Comparison of films with (11-20) faces by band gap, ionisation energy and electron affinity

All values below come from rev-vdW-DF2 calculations in CP2K 2026.2 and give the band gap, ionisation energy and electron affinity of 7 films with (11-20) faces. A prior relaxation with PBE supplies the structures used here.

```
crystal	crystal structure	film	band gap (eV)	ionisation energy (eV)	electron affinity (eV)
AlInAsP(11-20)	P3m1	6.2 Å	0.82	5.455	4.6
HfTiSi2C4(11-20)	P3m1	8.1 Å	0.93	4.086	3.2
ZnHgS2(11-20)	P3m1	8.0 Å	1.42	6.085	4.7
Zn4CdSe5(11-20)	R3m	8.2 Å	1.58	5.856	4.3
Al2GaSbAs2(11-20)	P3m1	4.2 Å	1.69	5.506	3.8
Ga4InAs2P3(11-20)	R3m	4.0 Å	1.72	5.446	3.7
SiGe(11-20)	wurtzite	5.9 Å, H-capped	2.30	5.264	3.0
```

Across the table, electron affinities and ionisation energies mostly rise together. Exceptions exist, among them AlInAsP(11-20) and Zn4CdSe5(11-20). The electron affinity of AlInAsP(11-20) is larger (4.6 eV versus 4.3 eV), while its ionisation energy is lower (5.455 eV versus 5.856 eV).